### Data on volume per atom and band gap for crystals that contain oxygen

Calculations with AM05 in SIESTA 5.4.2 supplied the volume per atom and band gap shown here for 8 crystals that contain oxygen.

```
crystal	volume per atom (Å³)	band gap (eV)
RbReO4 (I4_1/a)	19.901	4.24
KBrO3 (P2_1/m)	19.099	4.02
KLaHf2O6 (Amm2)	13.773	3.39
Ti4GeSnO12 (C222)	19.733	3.35
AlGa2InO6 (R3)	10.307	2.42
CaTiO3 (cubic perovskite)	11.378	1.84
SrLi2TaNbO7 (P4/mmm)	11.902	1.47
SrFeNO2 (P4/mmm)	11.054	0.00
```

Sorting by band gap shows a tendency: the larger the band gap, the larger the volume per atom, with some departures. AlGa2InO6 and SrLi2TaNbO7 run against this tendency: AlGa2InO6 has the larger band gap of the two (2.42 eV against 1.47 eV), yet its volume per atom is smaller (10.307 Å³ against 11.902 Å³). Close in band gap, at 3.39 eV and 3.35 eV, the crystals KLaHf2O6 and Ti4GeSnO12 still differ markedly in volume per atom, with 13.773 Å³ and 19.733 Å³.

As a rule, band gaps from AM05 fall below measured values. Whether every one of these crystals can be made is not shown by calculations like these, and some exist only on paper.